We calculated the volume per atom and band gap of 10 crystals that contain oxygen with PBE, using Quantum ESPRESSO 7.5. The table collects the results. The mean atomic mass is read off the formula. It is not an output of the calculations.

```
crystal     structure  mean atomic mass (u)  volume per atom (Å³)  band gap (eV)
Ba3VO5         I4/mcm                    60                  18.0            0.0
KNaP2O6            R3                    22                  11.5            4.5
TaSnPb2O6      P4/mmm                    81                  14.2            0.0
LuV2BiO8          I-4                    51                  12.2            2.4
Fe2SiO4        spinel                    29                  10.1            0.0
AuPbO2       P6_3/mmc                   109                  19.0            0.0
SrNbCrPbO6      F-43m                    54                  12.6            0.7
AlInO3            R32                    38                  10.9            2.4
BaSnSO2        P4/mmm                    64                  18.6            0.0
BaSrZrNbO6       P4mm                    51                  14.3            0.0
```

The volume per atom ranges from 10.1 Å³ for Fe2SiO4 up to 19.0 Å³ for AuPbO2. Crystals with a higher mean atomic mass mostly have a larger volume per atom too. Ba3VO5 and TaSnPb2O6 are one counterexample. The mean atomic mass of TaSnPb2O6 (81 u) is higher than that of Ba3VO5 (60 u), but the volume per atom of TaSnPb2O6 (14.2 Å³) is smaller than that of Ba3VO5 (18.0 Å³). Averaged over the 3 crystals that contain barium, the volume per atom is 17.0 Å³. Over the remaining ones it is 12.9 Å³.

A calculation of this kind does not settle whether each crystal can be made. Several may exist only on paper.